Crystals of space group I4/mcm that contain tellurium: calculated lattice parameter a and density

This table gives the lattice parameter a and density for 9 crystals of space group I4/mcm that contain tellurium. The values come from calculations with MACE-MPA-0, done in MACE. The mean atomic mass in the table was not calculated. It is taken from the formula.

| crystal | a (Å) | mean atomic mass (u) | density (g/cm³) |
|---|---|---|---|
| GaTe | 8.2119 | 99 | 5.71 |
| NaScTe2 | 8.2348 | 81 | 4.29 |
| NaAlTe2 | 8.2829 | 76 | 4.28 |
| AlGaTe2 | 8.3188 | 88 | 5.04 |
| NaInTe2 | 8.4155 | 98 | 5.03 |
| GaInTe2 | 8.5333 | 110 | 5.81 |
| InTe | 8.6123 | 121 | 5.95 |
| GaTlTe2 | 8.6410 | 132 | 6.74 |
| InTlTe2 | 8.7317 | 144 | 6.81 |

In most cases, a larger lattice parameter a goes with a higher mean atomic mass. The tendency fails for NaAlTe2 and GaTe. Of the two, NaAlTe2 has the larger lattice parameter a, with 8.2829 Å against 8.2119 Å. But the mean atomic mass of NaAlTe2 is lower: 76 u against 99 u. At the top of the range in lattice parameter a stands InTlTe2, with 8.7317 Å. At the bottom stands GaTe, with 8.2119 Å. Among the crystals, 4 contain indium. Their mean lattice parameter a is 8.5732 Å, against 8.3379 Å for the rest.